### A table of volume per atom and density for crystals of space group Cmcm that contain phosphorus

Here we summarize PBEsol calculations in VASP of the volume per atom and density for 16 crystals of space group Cmcm that contain phosphorus. The mean atomic mass is included for reference and follows from the formula, not from any calculation.

<table>
<tr><th>crystal</th><th>mean atomic mass (u)</th><th>volume per atom (Å³)</th><th>density (g/cm³)</th></tr>
<tr><td>Ta3As2P</td><td>120.6</td><td>16.47</td><td>12.2</td></tr>
<tr><td>Au2PbP2</td><td>132.6</td><td>20.64</td><td>10.7</td></tr>
<tr><td>Hg2PbP2</td><td>134.1</td><td>23.19</td><td>9.6</td></tr>
<tr><td>In2PbP2</td><td>99.8</td><td>24.35</td><td>6.8</td></tr>
<tr><td>In2CuP</td><td>81.0</td><td>20.21</td><td>6.7</td></tr>
<tr><td>BiPO4</td><td>50.7</td><td>13.30</td><td>6.3</td></tr>
<tr><td>Sr2AuP</td><td>100.8</td><td>30.05</td><td>5.6</td></tr>
<tr><td>Ca2AuP</td><td>77.0</td><td>25.55</td><td>5.0</td></tr>
<tr><td>K2AuP</td><td>76.5</td><td>27.34</td><td>4.6</td></tr>
<tr><td>CaAgPO4</td><td>34.7</td><td>12.69</td><td>4.5</td></tr>
<tr><td>InB2P3</td><td>38.2</td><td>18.63</td><td>3.4</td></tr>
<tr><td>Ca4SbPO</td><td>47.0</td><td>23.16</td><td>3.4</td></tr>
<tr><td>K2AgP</td><td>54.3</td><td>27.40</td><td>3.3</td></tr>
<tr><td>Li2CuP</td><td>27.1</td><td>14.24</td><td>3.2</td></tr>
<tr><td>Na2CuP</td><td>35.1</td><td>19.24</td><td>3.0</td></tr>
<tr><td>K2CuP</td><td>43.2</td><td>25.42</td><td>2.8</td></tr>
</table>

As a rule, the density is higher where the mean atomic mass is higher, with some exceptions. One exception is K2AgP, with a mean atomic mass of 54.3 u and a density of 3.3 g/cm³, compared with CaAgPO4, with a mean atomic mass of 34.7 u and a density of 4.5 g/cm³. Its mean atomic mass is higher, but its density is lower. For K2AgP the atoms are heavier than for CaAgPO4, but the volume per atom is larger as well, 27.40 Å³ against 12.69 Å³. This extra room is what makes K2AgP the less dense crystal. Crystals that contain lead, 3 in this table, average 9.0 g/cm³ in density, while the others average 4.9 g/cm³.